For this exercise we computed the maximum atomic spin moment, change in volume per atom and substitution energy of 10 lead-doped crystals with PBEsol, using Quantum ESPRESSO 7.5, and collected the results in the following table.

```
crystal    crystal structure                      defect  max. spin moment of an atom (μB)  change in volume (%)  substitution energy (eV)
TlPF6                   R-3m  Pb-doped, cell of 32 atoms                             0.371                  −0.2                     2.315
LiCl               rock salt  Pb-doped, cell of 32 atoms                             0.227                   8.8                     5.275
InAlN2                  P3m1  Pb-doped, cell of 36 atoms                             0.211                   1.3                     2.388
InF3                    R-3c  Pb-doped, cell of 32 atoms                             0.172                   2.4                     2.478
SrLaAlO4                I4mm  Pb-doped, cell of 35 atoms                             0.172                   6.5                     8.757
GaN                 wurtzite  Pb-doped, cell of 36 atoms                             0.160                   3.3                     4.242
AlGaIn2O6              P-6m2  Pb-doped, cell of 30 atoms                             0.144                   2.1                     2.578
AlGa2InO6                 R3  Pb-doped, cell of 40 atoms                             0.139                   1.2                     2.704
Al2GaInO6                 R3  Pb-doped, cell of 40 atoms                             0.137                   1.3                     6.989
CoMoSi          half-Heusler  Pb-doped, cell of 24 atoms                             0.004                   2.9                     0.618
```

The maximum atomic spin moment is largest for Pb-doped TlPF6, at 0.371 μB, and smallest for Pb-doped CoMoSi, at 0.004 μB. For this set of crystals, the maximum atomic spin moment neither rises nor falls in any recognisable way with the substitution energy. All defects here are neutral, and their energies refer to atoms exchanged with the pure elements.